Below are 10 crystals of space group R3m. Their mean nearest-neighbour distance, minimum optical phonon frequency and maximum zone-centre phonon frequency without LO shift come from PBEsol calculations carried out in VASP. Only the mean atomic mass is taken from the formula. The other values are calculated.

| crystal | mean atomic mass (u) | mean nearest-neighbour distance (Å) | min. optical phonon at Γ (cm⁻¹) | max. phonon at Γ, no LO shift (cm⁻¹) |
|---|---|---|---|---|
| GaBP2 | 35.6 | 2.0682 | 123.18 | 722.0 |
| Mg4HgS5 | 45.8 | 2.4558 | 28.14 | 393.6 |
| AuSbSeS | 107.4 | 2.4077 | 37.38 | 378.3 |
| Ga4InAs2P3 | 63.6 | 2.3892 | 42.85 | 372.7 |
| GaIn3As3P | 83.7 | 2.5455 | 37.28 | 311.0 |
| AlInBi2 | 139.9 | 2.7889 | 26.91 | 272.3 |
| MnCdSe2 | 81.3 | 2.5371 | 38.39 | 215.4 |
| GaIn4Sb3As2 | 104.4 | 2.6765 | 25.93 | 207.9 |
| Tl3SbTe3 | 159.7 | 3.0234 | 18.93 | 154.2 |
| CdPbTe2 | 143.7 | 2.8841 | 14.01 | 142.1 |

The mean nearest-neighbour distance ranges from 2.0682 Å for GaBP2 to 3.0234 Å for Tl3SbTe3. Crystals with a higher minimum optical phonon frequency mostly have a smaller mean nearest-neighbour distance. The tendency does not hold for GaIn3As3P and Mg4HgS5. Although GaIn3As3P has the higher minimum optical phonon frequency, 37.28 cm⁻¹ compared with 28.14 cm⁻¹, its mean nearest-neighbour distance of 2.5455 Å is larger than the 2.4558 Å of Mg4HgS5.